# Shear modulus and elastic constant C11: results for crystals that contain hafnium

Calculations with PBEsol in the unnamed code gave shear modulus and elastic constant C11 for 10 crystals that contain hafnium, as tabulated below.

| crystal | shear modulus (GPa) | C11 (GPa) |
|---|---|---|
| Hf2NbAlN4 (I-4m2) | 171.45 | 587 |
| HfVN2 (P-6m2) | 155.19 | 507 |
| HfNF (half-Heusler) | 83.56 | 466 |
| HfMoCO (P3m1) | 127.32 | 446 |
| Ba3ZrHf2O9 (P4/mmm) | 103.23 | 336 |
| HfCdO3 (R3c) | 74.50 | 313 |
| HfCo2 (cubic Laves) | 104.37 | 307 |
| BaSrHfSnO6 (P4/nmm) | 99.79 | 289 |
| KLaHfO4 (P4/nmm) | 43.99 | 179 |
| Cs4ZrHfI12 (R-3m) | 6.00 | 20 |

Of all entries, Hf2NbAlN4 shows the highest shear modulus and Cs4ZrHfI12 the lowest: 171.45 GPa against 6.00 GPa. The table shows a tendency for shear modulus to be higher where elastic constant C11 is higher. HfNF and HfCo2 do not fit this pattern. Elastic constant C11 is higher for HfNF (466 GPa against 307 GPa), while its shear modulus is lower (83.56 GPa against 104.37 GPa). The same deviation appears for HfCdO3 and BaSrHfSnO6. With 313 GPa against 289 GPa, the elastic constant C11 of HfCdO3 is higher. Its shear modulus, 74.50 GPa, is nevertheless lower than that of BaSrHfSnO6, 99.79 GPa. The 3 crystals that contain nitrogen have a mean shear modulus of 136.73 GPa. The others average 79.89 GPa.